The table gives calculated values of the Young's modulus and longitudinal speed of sound for 16 crystals that contain nickel. The calculations were done in MACE with MACE-MPA-0.

| crystal | Young's modulus (GPa) | longitudinal speed of sound (km/s) |
|---|---|---|
| CsNdNi4As4 (C2/m) | 54 | 3.49 |
| InNiCuAg (P4/mmm) | 79 | 3.93 |
| In2Ni3Au (P6/mmm) | 105 | 4.01 |
| NiCu4Ag (Cm) | 121 | 4.58 |
| LaNi4Au (P-6m2) | 126 | 4.34 |
| Ni3Cu3Sn2 (P-6m2) | 132 | 4.61 |
| VNiAs2 (Pmn2_1) | 151 | 5.13 |
| Ni5PtSi4Ge2 (Pm) | 155 | 5.42 |
| Al5Ni2Cu2Ir (Cm) | 176 | 5.70 |
| Hf2NbNiSi4 (Pm) | 179 | 5.52 |
| Al8Co3Ni2Cu3 (Pmm2) | 182 | 6.52 |
| Ni4Si3Ge (Pm) | 183 | 6.20 |
| NiPd (NiAs type) | 187 | 5.10 |
| HfNi2Si (Pmma) | 189 | 5.22 |
| NiMo (P4/mmm) | 214 | 5.95 |
| Ni7Ru (Fm-3m) | 254 | 6.09 |

When the crystals are compared, those with a higher Young's modulus usually also show a higher longitudinal speed of sound, though there may be exceptions. An exception is NiPd: its Young's modulus is higher than that of Al5Ni2Cu2Ir (187 GPa against 176 GPa), yet its longitudinal speed of sound is lower (5.10 km/s against 5.70 km/s). A further exception is HfNi2Si. Its Young's modulus is higher than that of Al8Co3Ni2Cu3 (189 GPa compared with 182 GPa), yet its longitudinal speed of sound (5.22 km/s) is lower than that of Al8Co3Ni2Cu3 (6.52 km/s). The longitudinal speed of sound ranges from 3.49 km/s for CsNdNi4As4 up to 6.52 km/s for Al8Co3Ni2Cu3. Calculations of this kind say nothing about whether all of these crystals can be made, and a few of them are known only on paper.